Table of maximum atomic spin moments for crystals that contain oxygen

The maximum atomic spin moments of 9 crystals that contain oxygen follow. They were calculated with VASP, using r2SCAN. The atomic positions and cells were relaxed with PBE+U before this step. Mean atomic mass comes from the chemical formula alone, not from the calculations.

```
crystal	structure	max. spin moment of an atom (μB)	mean atomic mass (u)
LiLu4FeO8	Cmmm	4.0	63.6
Ba3CrCoO6	R-3c	2.9	56.3
Ba6Mn5IrO18	P3m1	3.6	52.6
Fe2Si4Pb3O14	P321	4.0	46.5
Sr3V2MnO9	P1	2.8	37.6
Sr2CaMn2O7	Cmcm	2.8	36.4
Ca5V3Fe2O14	P1	3.7	28.7
Mg4V2O9	P-3c1	0.0	22.9
LiVSiO4	Cmcm	1.9	21.4
```

For the 3 crystals that contain iron, the maximum atomic spin moment averages 3.9 μB. The remaining crystals average 2.3 μB. The maximum atomic spin moment and the mean atomic mass tend to rise together. A larger maximum atomic spin moment usually comes with a higher mean atomic mass. Not every pair fits. For Fe2Si4Pb3O14 the maximum atomic spin moment is 4.0 μB and the mean atomic mass is 46.5 u. For Ba3CrCoO6 they are 2.9 μB and 56.3 u. The mean atomic mass of Fe2Si4Pb3O14 is lower, although its maximum atomic spin moment is larger. Likewise, the maximum atomic spin moment of Ca5V3Fe2O14, 3.7 μB, is larger than that of Sr3V2MnO9, 2.8 μB. The mean atomic mass of Ca5V3Fe2O14 is lower, however: 28.7 u compared with 37.6 u.